**Crystals of space group Fm-3m that contain gold and their calculated formation energy and mean nearest-neighbour distance**

The following table covers 12 crystals of space group Fm-3m that contain gold. Their formation energy and mean nearest-neighbour distance are not measured values but results of PET-OMat-S calculations that I carried out with UPET.

```
crystal	formation energy (eV/atom)	mean nearest-neighbour distance (Å)
K2InAuCl6	-1.364	2.8058
Ni3Au	0.151	2.5411
AuW3	0.527	2.7820
CdAu3	-0.111	2.8946
Na3Au	-0.189	3.1953
NiAu7	0.046	2.8915
K2AuPCl6	-1.127	2.6794
K2AuSbCl6	-1.267	2.8853
Au7Mo	0.223	2.9383
CrAu7	0.024	2.9196
Au7Pt	-0.007	2.9186
Au7Pd	-0.054	2.9180
```

The formation energy is highest for AuW3 and lowest for K2InAuCl6, with values of 0.527 eV/atom and −1.364 eV/atom. No clear trend links the formation energies in the table to the mean nearest-neighbour distances. The mean formation energy is −1.253 eV/atom for the 3 crystals that contain potassium and 0.068 eV/atom for the others.